I ran 9 gallium-doped crystals through UPET at the PET-OMAD-S level. The table gives their substitution energy, change in volume per atom and distance to the site's neighbours.

```
crystal,crystal structure,defect,substitution energy (eV),change in volume (%),mean distance to neighbours (Å)
SrSi2,P4_132,"Ga-doped, cell of 24 atoms",-0.084,0.6,2.42
Zr2Si,I4/mcm,"Ga-doped, cell of 24 atoms",0.974,0.6,2.79
Al2In4PN5,Cm,"Ga-doped, cell of 24 atoms",1.347,0.5,2.02
SiGe,Pm,"Ga-doped, cell of 32 atoms",0.097,0.4,2.41
SiGe3,P-6m2,"Ga-doped, cell of 32 atoms",0.030,0.4,2.41
ZnPt6Sn,P4/mmm,"Ga-doped, cell of 32 atoms",-0.511,0.2,2.76
AlRh3,P6_3/mmc,"Ga-doped, cell of 24 atoms",0.700,0.1,2.67
CdSiTeC,P3m1,"Ga-doped, cell of 36 atoms",-0.144,0.0,1.90
PdPtSiGe,P2_1/m,"Ga-doped, cell of 32 atoms",-0.432,-0.2,2.66
```

The distance to the site's neighbours ranges from 1.90 Å for Ga-doped CdSiTeC to 2.79 Å for Ga-doped Zr2Si. In this set, change in volume per atom and distance to the site's neighbours look unrelated. Compare Ga-doped Zr2Si and Ga-doped ZnPt6Sn. Their distances to the site's neighbours are close, 2.79 Å and 2.76 Å. Their changes in volume per atom, 0.6 % and 0.2 %, are clearly apart.

The defect energies assume neutral defects. Atoms are exchanged with the pure elements.